The minimum direct gap and effective electron mass of crystals of space group Cm that contain selenium

This section records the minimum direct gap and effective electron mass calculated for 13 crystals of space group Cm that contain selenium. All values came from PBEsol calculations carried out in the unnamed code.

| crystal | minimum direct gap (eV) | electron mass (mₑ) |
|---|---|---|
| Li2MgSiSe3S | 2.51 | 0.25 |
| Cd10Se9S | 0.50 | 0.05 |
| ScZnCuSe3 | 1.15 | 0.30 |
| Al2GaInSe6 | 0.66 | 0.15 |
| Zn2CdTe2Se | 0.70 | 0.07 |
| Mg2Cd3Te3Se2 | 1.07 | 0.11 |
| Zn3HgSe4 | 0.46 | 0.05 |
| ZnBe2CdTe3Se | 1.57 | 0.18 |
| BeCu2SiSeS3 | 1.28 | 0.40 |
| CdCu2SiSeS3 | 0.88 | 0.15 |
| CaCu2SnSe3S | 0.43 | 0.11 |
| ZnAlCuSe3 | 0.56 | 0.10 |
| CaInAgSe3 | 0.38 | 0.13 |

No crystal in the table exceeded Li2MgSiSe3S in minimum direct gap (2.51 eV), and none fell below CaInAgSe3 (0.38 eV). Crystals with a larger effective electron mass tended to have a larger minimum direct gap as well. Compared with Zn2CdTe2Se, CaInAgSe3 had a larger effective electron mass, 0.13 mₑ against 0.07 mₑ, and yet a smaller minimum direct gap, 0.38 eV against 0.70 eV, contrary to the tendency.

Calculations of this type could not tell whether each of the crystals was possible to make, and a number of them existed only on paper.